### Density, density of states near the Fermi level, volume per atom and formation energy of crystals that contain molybdenum

The following table holds 8 crystals that contain molybdenum. For each of them the density, density of states near the Fermi level, volume per atom and formation energy were calculated with PBE, and the program used was VASP 6.6.1.

| crystal | density (g/cm³) | DOS within 0.2 eV of the Fermi level (states/eV per atom) | volume per atom (Å³) | formation energy (eV/atom) |
|---|---|---|---|---|
| ReMo (Cmmm) | 15.22 | 0.9 | 15.390 | 0.097 |
| ReMo (CsCl type) | 15.20 | 1.0 | 15.413 | 0.097 |
| Mo6SnAs (Pm-3) | 9.96 | 0.6 | 16.026 | 0.039 |
| VMo4 (Fmmm) | 9.42 | 0.6 | 15.331 | -0.062 |
| HfWMoC2 (R3m) | 12.56 | 0.7 | 12.752 | -0.227 |
| Ti2WMoC4 (C2/m) | 8.57 | 0.3 | 10.259 | -0.494 |
| HfMo3N4 (P-3m1) | 10.31 | 0.4 | 10.517 | -0.628 |
| Cs2ZnMoF6 (Fm-3m) | 3.79 | 0.8 | 23.702 | -2.299 |

Crystals with a higher density of states near the Fermi level mostly have a larger volume per atom as well. ReMo (Cmmm) and Mo6SnAs go against this. Although ReMo (Cmmm) has the higher density of states near the Fermi level of the two (0.9 states/eV per atom and 0.6 states/eV per atom), its volume per atom of 15.390 Å³ is smaller than the 16.026 Å³ of Mo6SnAs. The volume per atom ranges from 10.259 Å³ for Ti2WMoC4 up to 23.702 Å³ for Cs2ZnMoF6.

With PBE, calculated volumes tend to be a little larger than measured ones, which makes the densities a little too low.